Table of minimum direct gap and mean nearest-neighbour distance for crystals of space group R-3m

We calculated minimum direct gap and mean nearest-neighbour distance for 18 crystals of space group R-3m. The method was PBE. The program was GPAW 26.7.0. The results are listed below.

| crystal | minimum direct gap (eV) | mean nearest-neighbour distance (Å) |
|---|---|---|
| CsRbH2 | 2.5 | 3.093 |
| Ca2TeSe | 2.5 | 3.058 |
| RbLaS2 | 2.9 | 3.044 |
| K4CdAs2 | 0.7 | 3.023 |
| Ge2TeSe | 0.3 | 2.883 |
| HgPbS2 | 0.9 | 2.858 |
| Cs4NbGaBr12 | 0.4 | 2.808 |
| BaCaCl2F2 | 3.3 | 2.749 |
| NaLaO2 | 4.2 | 2.503 |
| Li4CdP2 | 1.4 | 2.497 |
| NaLuO2 | 3.6 | 2.324 |
| InCo3SnS2 | 0.4 | 2.317 |
| NaYF4 | 6.8 | 2.271 |
| LaAgO2 | 3.1 | 2.152 |
| NaPF4 | 3.1 | 2.092 |
| AlAgO2 | 2.9 | 1.989 |
| CuRhO2 | 0.9 | 1.915 |
| Cu7AgO4 | 0.3 | 1.890 |

The 4 crystals that contain sodium have a mean minimum direct gap of 4.4 eV. The others have a mean of 1.6 eV. Sorting by minimum direct gap gives no clear order in mean nearest-neighbour distance.